This table holds the density and formation energy of 11 crystals of two elements. All values were computed in UPET 0.3.1 at the PET-OMat-S level.

\begin{tabular}{lrr}
\hline
crystal & density (g/cm³) & formation energy (eV/atom) \\
\hline
AlCo (CsCl type) & 6.2 & -0.6080 \\
IrRu3 (Cu3Au type) & 14.7 & 0.0255 \\
TiNi3 (Cu3Au type) & 8.0 & -0.4667 \\
Nb3Cu (Cu3Au type) & 8.4 & 0.1469 \\
Sc3Cu (Cu3Au type) & 4.0 & 0.0319 \\
Co3Pd (Cu3Au type) & 9.7 & 0.0626 \\
MgTe (wurtzite) & 3.7 & -0.8821 \\
LuNi2 (cubic Laves) & 11.1 & -0.5151 \\
NbMo (Cmmm) & 9.3 & -0.0566 \\
Ir3W (P6\_3/mmc) & 21.5 & -0.3762 \\
AlRu5 (P-62m) & 10.6 & -0.0742 \\
\hline
\end{tabular}

Sorted by formation energy, the crystals show no clear pattern in their densities. No crystal here has a density above that of Ir3W, which is 21.5 g/cm³, and none has one below that of MgTe, which is 3.7 g/cm³.